Computed linear thermal expansion coefficient at 300 K, Debye temperature and mean nearest-neighbour distance of crystals of space group C2

The table lists 8 crystals of space group C2 with their linear thermal expansion coefficient at 300 K, Debye temperature and mean nearest-neighbour distance. All values were calculated with PBEsol in VASP 6.6.1.

```
crystal    linear thermal expansion at 300 K (×10⁻⁶/K)  elastic Debye temperature (K)  mean nearest-neighbour distance (Å)
Ta4As3P                                              6                          390.4                               2.5591
Ta4AsP3                                              5                          427.6                               2.5189
TaNb3P4                                              5                          521.4                               2.5141
Ta3NbP4                                              5                          465.7                               2.5122
TeSe5                                               22                          209.3                               2.4873
LaYNb2O8                                             9                          460.5                               1.9633
YScSi2O7                                             2                          598.1                               1.7308
ScInSi2O7                                            2                          584.7                               1.7202
```

The linear thermal expansion coefficient at 300 K and the Debye temperature tend to move in opposite directions. Where the linear thermal expansion coefficient at 300 K is larger, the Debye temperature is mostly lower. LaYNb2O8 and Ta4As3P form an exception. The linear thermal expansion coefficient at 300 K of LaYNb2O8 is 9 ×10⁻⁶/K, against 6 ×10⁻⁶/K for Ta4As3P. The Debye temperature of LaYNb2O8 is 460.5 K, which is higher than the 390.4 K of Ta4As3P.